Crystals that contain sodium: elastic constant C33 and Young's modulus

What follows is a table of elastic constant C33 and Young's modulus for 15 crystals that contain sodium, all of it calculated with PET-OMAD-S in UPET.

| crystal | C33 (GPa) | Young's modulus (GPa) |
|---|---|---|
| NaZn2 (P6/mmm) | 32 | 49.63 |
| Na4MgCu (I422) | 36 | 17.40 |
| NaPt2S3 (R-3m) | 36 | 43.33 |
| Na2Tl (P6/mmm) | 39 | 19.87 |
| NaSnAs (P6_3mc) | 40 | 40.15 |
| NaLiTe (P4/nmm) | 40 | 36.15 |
| Na2Mg5Sn3 (I4/mmm) | 43 | 29.27 |
| NaLiPdH4 (I-4m2) | 51 | 29.36 |
| NaYSe2 (R-3m) | 57 | 61.09 |
| NaAgCl2 (P4/mmm) | 73 | 36.70 |
| NaYS2 (R-3m) | 73 | 78.49 |
| NaYO2 (R-3m) | 115 | 120.97 |
| Na2Mg3P2S (P4/mmm) | 124 | 74.69 |
| NaSc2CuTe4 (P4/mmm) | 136 | 68.50 |
| NaMo3O9 (P6/mmm) | 499 | 234.19 |

Crystals with a higher Young's modulus mostly turn out to have a higher elastic constant C33 as well. The rule does not hold for NaZn2 compared with Na2Mg5Sn3. Its Young's modulus is higher (49.63 GPa versus 29.27 GPa), but its elastic constant C33 is lower (32 GPa versus 43 GPa). If I sort the table by elastic constant C33, NaMo3O9 comes out on top at 499 GPa and NaZn2 at the bottom at 32 GPa. Here only one element changes, going down a group, and the elastic constant C33 drops at each step: NaYO2 115 GPa, NaYS2 73 GPa, NaYSe2 57 GPa.